Calculated band gap and lattice parameter a for crystals of space group P3m1 that contain phosphorus

For 12 crystals of space group P3m1 that contain phosphorus I have put together the band gap and lattice parameter a below. None of these numbers are measured. They come from rSCAN calculations run in GPAW.

```
crystal	band gap (eV)	a (Å)
In6SbAs2P3	0.0	4.28
In4Sb2AsP	0.0	4.43
Ga4Sb2AsP	0.0	4.13
In2AsP	0.5	4.23
In3AsP2	0.6	4.22
GaBSbP	0.9	3.76
B3AsP2	1.3	3.26
YAlP2	1.7	4.12
Al2GaAs2P	1.7	3.97
AlGa3P4	1.8	3.86
GaAlP2	1.8	3.86
Al2GaP3	1.9	3.87
```

The lattice parameter a ranges from 3.26 Å for B3AsP2 up to 4.43 Å for In4Sb2AsP. As a rough guide, the crystals whose lattice parameter a is larger are mostly the ones whose band gap is smaller. The tendency does not hold for Al2GaP3 and B3AsP2. Although Al2GaP3 has a larger lattice parameter a (3.87 Å against 3.26 Å), its band gap (1.9 eV) is larger than that of B3AsP2 (1.3 eV). Although Ga4Sb2AsP and YAlP2 hardly differ in lattice parameter a (4.13 Å, 4.12 Å), they differ clearly in band gap (0.0 eV, 1.7 eV). If you separate out the 4 crystals that contain indium, their mean lattice parameter a is 4.29 Å, compared with 3.85 Å for the rest.